**Band gap and lattice parameter a of crystals of space group P4/nbm**

Below you'll find 9 crystals of space group P4/nbm with their band gap and lattice parameter a. These are calculated values. The method was PBE, run in Quantum ESPRESSO.

| crystal | band gap (eV) | a (Å) |
|---|---|---|
| HfTiO4 | 3.0 | 5.09 |
| ZrGeO4 | 3.5 | 5.18 |
| LaAl2BiO6 | 2.9 | 5.38 |
| PtSi4 | 0.0 | 5.75 |
| BaSrHf2O6 | 3.9 | 5.86 |
| ZrTiS4 | 0.3 | 6.29 |
| NiBi4 | 0.0 | 6.58 |
| PtBi4 | 0.0 | 6.71 |
| AuBi4 | 0.0 | 6.90 |

The largest lattice parameter a belongs to AuBi4, with 6.90 Å. The smallest belongs to HfTiO4, with 5.09 Å. Crystals with a larger band gap mostly have a smaller lattice parameter a. It is a tendency, not a strict rule.

BaSrHf2O6 is one case that doesn't fit. Its band gap of 3.9 eV is larger than the 3.0 eV of HfTiO4. Its lattice parameter a of 5.86 Å is larger than the 5.09 Å of HfTiO4. ZrTiS4 and PtSi4 form a further exception. ZrTiS4 has 0.3 eV for its band gap and PtSi4 has 0.0 eV, so the band gap of ZrTiS4 is larger. Even so, ZrTiS4 has a lattice parameter a of 6.29 Å, which is larger than the 5.75 Å of PtSi4. Split the table by whether the crystals contain oxygen. The 4 that do average 5.38 Å in lattice parameter a, the others 6.45 Å.